# Progress table: maximum gap near the Fermi level and maximum atomic spin moment of point defects in crystals that contain lithium

This report covers 8 point defects in crystals that contain lithium. For each of them I calculated the maximum gap near the Fermi level and maximum atomic spin moment with revPBE in SIESTA, and the table gives the values. All structures were relaxed beforehand with PBEsol, and I kept them fixed for the calculations reported here.

| crystal | crystal structure | defect | max. gap near the Fermi level (eV) | max. spin moment of an atom (μB) |
|---|---|---|---|---|
| LiTaO3 | R3c | Ta-on-Li antisite, cell of 40 atoms | 2.67 | 0.709 |
| CsLi2Cl3 | Cmcm | Cd-doped, cell of 24 atoms | 3.05 | 0.538 |
| BaLi2MgP2O8 | P-3 | Ge-doped, cell of 42 atoms | 5.51 | 0.459 |
| LiC | Immm | Ga-doped, cell of 32 atoms | 1.02 | 0.426 |
| LiTa2AgO6 | R3 | Ta vacancy (site 2 of 2), cell of 39 atoms | 1.95 | 0.316 |
| LiNbO3 | R-3 | Cu interstitial, cell of 41 atoms | 1.29 | 0.193 |
| CsLiMoO4 | F-43m | Pb-doped, cell of 28 atoms | 3.66 | 0.139 |
| Li6MgF8 | Fm-3m | F vacancy (6-fold site), cell of 29 atoms | 5.55 | 0.126 |

The values of maximum atomic spin moment do not follow the maximum gap near the Fermi level in any obvious way. Among these results, the F vacancy in Li6MgF8 has the smallest maximum atomic spin moment (0.126 μB) and the Ta-on-Li antisite in LiTaO3 the largest maximum atomic spin moment (0.709 μB). I compared Ge-doped BaLi2MgP2O8 and the F vacancy in Li6MgF8, whose maximum gap near the Fermi level is almost the same at 5.51 eV and 5.55 eV. Their maximum atomic spin moment, however, is clearly different, 0.459 μB for the first and 0.126 μB for the second.